**Calculated effective electron mass, minimum direct gap and effective hole mass for crystals that contain magnesium**

The table below lists the effective electron mass, minimum direct gap and effective hole mass of 7 crystals that contain magnesium, calculated with WC in FLEUR MaX-R8.1. All structures were relaxed with PBEsol before these calculations were carried out. No calculation is needed for the mean atomic mass, which is fixed by the formula of each crystal.

| crystal | mean atomic mass (u) | electron mass (mₑ) | minimum direct gap (eV) | hole mass (mₑ) |
|---|---|---|---|---|
| MgZn5O6 (Cm) | 37.3 | 0.182 | 1.062 | 0.588 |
| MgCdSn2O6 (R3) | 47.0 | 0.225 | 1.814 | 2.208 |
| MgSe (rock salt) | 51.6 | 0.287 | 2.521 | 0.345 |
| MgZnSe2 (P3m1) | 61.9 | 0.126 | 1.549 | 0.331 |
| MgZn2Se3 (P3m1) | 65.3 | 0.111 | 1.407 | 0.277 |
| MgTe2 (Pa-3) | 93.2 | 0.409 | 1.003 | 0.601 |
| MgPb2SeS2 (P3m1) | 97.0 | 0.516 | 1.518 | 0.664 |

Where a crystal has a larger effective electron mass than another, its effective hole mass is in most cases larger as well. Exceptions exist, such as MgTe2 compared with MgCdSn2O6. The effective electron mass of MgTe2 (0.409 mₑ) is larger than that of MgCdSn2O6 (0.225 mₑ), but its effective hole mass (0.601 mₑ) is smaller than 2.208 mₑ. Averaged over the 4 crystals that contain selenium, the effective hole mass comes to 0.404 mₑ, while the other crystals give a mean of 1.132 mₑ. The smallest effective hole mass is obtained for MgZn2Se3 (0.277 mₑ) and the largest effective hole mass for MgCdSn2O6 (2.208 mₑ).